Each row of the table is one of 9 films with (001) faces. The columns give the density of states near the Fermi level, mean nearest-neighbour distance and work function. These are results of PBE calculations in GPAW.

```json
[
  {"crystal": "BaSi(001)", "crystal structure": "Cmcm", "film": "12.5 Å", "DOS within 0.2 eV of the Fermi level (states/eV per atom)": 0.44, "mean nearest-neighbour distance (Å)": 2.903, "work function (eV)": 2.403},
  {"crystal": "Sc3Ag4Au2(001)", "crystal structure": "–", "film": "14 Å, Au at the surface", "DOS within 0.2 eV of the Fermi level (states/eV per atom)": 0.71, "mean nearest-neighbour distance (Å)": 2.873, "work function (eV)": 4.827},
  {"crystal": "Ta2Au(001)", "crystal structure": "–", "film": "10 Å, Au at the surface", "DOS within 0.2 eV of the Fermi level (states/eV per atom)": 0.94, "mean nearest-neighbour distance (Å)": 2.848, "work function (eV)": 4.963},
  {"crystal": "VPt2(001)", "crystal structure": "–", "film": "13 Å, Pt at the surface", "DOS within 0.2 eV of the Fermi level (states/eV per atom)": 1.17, "mean nearest-neighbour distance (Å)": 2.705, "work function (eV)": 5.205},
  {"crystal": "Rh2Ir(001)", "crystal structure": "–", "film": "12 Å, Ir at the surface", "DOS within 0.2 eV of the Fermi level (states/eV per atom)": 1.38, "mean nearest-neighbour distance (Å)": 2.672, "work function (eV)": 5.562},
  {"crystal": "AlIn2As3(001)", "crystal structure": "–", "film": "8 Å, In at the surface", "DOS within 0.2 eV of the Fermi level (states/eV per atom)": 0.43, "mean nearest-neighbour distance (Å)": 2.652, "work function (eV)": 4.237},
  {"crystal": "HfTaNbC3(001)", "crystal structure": "–", "film": "10 Å, Nb at the surface", "DOS within 0.2 eV of the Fermi level (states/eV per atom)": 0.36, "mean nearest-neighbour distance (Å)": 2.216, "work function (eV)": 4.141},
  {"crystal": "HfTa2C3(001)", "crystal structure": "–", "film": "10 Å, Ta at the surface", "DOS within 0.2 eV of the Fermi level (states/eV per atom)": 0.36, "mean nearest-neighbour distance (Å)": 2.216, "work function (eV)": 4.297},
  {"crystal": "Nb3V2C5(001)", "crystal structure": "–", "film": "11 Å, V at the surface", "DOS within 0.2 eV of the Fermi level (states/eV per atom)": 0.50, "mean nearest-neighbour distance (Å)": 2.110, "work function (eV)": 4.359}
]
```

The work function ranges from 2.403 eV for BaSi(001) to 5.562 eV for Rh2Ir(001). The density of states near the Fermi level and the work function tend to rise together. There may be exceptions. Compare BaSi(001) with HfTa2C3(001). BaSi(001) has a density of states near the Fermi level of 0.44 states/eV per atom, HfTa2C3(001) one of 0.36 states/eV per atom. Still, BaSi(001) has a smaller work function, with 2.403 eV against 4.297 eV.